Ionisation energy and band gap of films that contain magnesium

This section reports the ionisation energy and band gap of 7 films that contain magnesium. The values were computed at the HSEsol level using VASP. The crystal structures had been relaxed with HSE06 before these calculations.

| crystal | crystal structure | film | ionisation energy (eV) | band gap (eV) |
|---|---|---|---|---|
| Sr2MgSb2(110) | Cmc2_1 | 9.2 Å | 3.4 | 1.21 |
| MgSnPbSe3(11-20) | P3m1 | 8.3 Å | 5.2 | 1.87 |
| Mg6Se5S(010) | C2/m | 17.2 Å | 5.5 | 1.99 |
| Mg2Zn2HgSe5(100) | I-4m2 | 8.3 Å | 6.1 | 2.21 |
| Mg2ZnCdO4(11-20) | P3m1 | 6.7 Å | 6.5 | 2.98 |
| MgS(11-20) | wurtzite | 18.1 Å | 7.2 | 4.41 |
| MgCN2(11-20) | P6_3/mmc | 6.5 Å | 6.3 | 4.61 |

The ionisation energy ranges from 3.4 eV for Sr2MgSb2(110) to 7.2 eV for MgS(11-20). The ionisation energy and the band gap tend to increase together. Mg2ZnCdO4(11-20) and MgCN2(11-20) run against this tendency. Mg2ZnCdO4(11-20) has the higher ionisation energy (6.5 eV against 6.3 eV), yet its band gap is smaller (2.98 eV against 4.61 eV).